For 20 crystals of space group I-42m we calculated the minimum direct gap and formation energy with r2SCAN in VASP 6.6.1, and the table collects those values. Unlike the other values, the mean atomic mass doesn't come from a calculation. The formula fixes it.

| crystal | minimum direct gap (eV) | formation energy (eV/atom) | mean atomic mass (u) |
|---|---|---|---|
| Ag2HgSiTe4 | 0.19 | -0.14 | 119 |
| TiCu2HgTe4 | 0.30 | -0.32 | 111 |
| Zn2GaCuTe4 | 1.13 | -0.46 | 97 |
| In4SbAsP2 | 0.32 | -0.31 | 90 |
| Li2CdGeTe4 | 1.15 | -0.62 | 89 |
| ZrZnCu2Se4 | 1.00 | -0.77 | 75 |
| Ga4SbAsP2 | 0.97 | -0.39 | 67 |
| GaInAg2S4 | 0.86 | -0.59 | 66 |
| BeAg2SnS4 | 0.80 | -0.52 | 59 |
| Hf2TiSnO8 | 2.73 | -3.17 | 54 |
| BaZr2SnO6 | 3.03 | -3.11 | 53 |
| SrTi2PbO6 | 2.37 | -3.03 | 49 |
| LaLuAl2O6 | 4.35 | -3.62 | 46 |
| Mg2InCuS4 | 1.56 | -1.14 | 44 |
| CaAg2SiO4 | 1.40 | -1.99 | 43 |
| Na2SrGeS4 | 2.95 | -1.36 | 42 |
| Al3InP4 | 2.04 | -0.65 | 40 |
| InAgSi2O6 | 1.76 | -1.93 | 37 |
| BaTiAl2O6 | 2.06 | -3.01 | 34 |
| Rb2KVO8 | 1.68 | -1.45 | 32 |

The minimum direct gap spans from 0.19 eV for Ag2HgSiTe4 up to 4.35 eV for LaLuAl2O6. If you sort by minimum direct gap, the formation energy mostly goes down, so a larger minimum direct gap tends to come with a lower formation energy. If you compare Al3InP4 with CaAg2SiO4, it goes against the trend. Al3InP4 has the larger minimum direct gap (2.04 eV against 1.40 eV), and still its formation energy (-0.65 eV/atom) is higher than that of CaAg2SiO4 (-1.99 eV/atom).